**Computed minimum direct gaps for crystals that contain sulfur**

Calculated with vdW-DF-C09 in SIESTA 5.4.2, the minimum direct gaps of 6 crystals that contain sulfur are summarized in the following table. All calculations were performed on structures relaxed beforehand with r2SCAN. The mean atomic mass is not a calculated quantity but follows directly from the chemical formula.

```
crystal,structure,mean atomic mass (u),minimum direct gap (eV)
Lu2CdS4,spinel,84.37,0.90
Cd3Se2S,Cm,87.87,0.69
MgHg3S4,Pm,94.29,0.43
MgZn3S4,Pm,43.59,2.49
MgCd3S4,Pm,61.22,1.60
PbS,rock salt,119.63,0.43
```

Moving down the group in the series MgZn3S4 2.49 eV, MgCd3S4 1.60 eV, MgHg3S4 0.43 eV, the minimum direct gap falls at every step. Crystals with a higher mean atomic mass tend to have a smaller minimum direct gap. The 3 crystals that contain magnesium have a mean minimum direct gap of 1.51 eV, compared with 0.67 eV for the rest.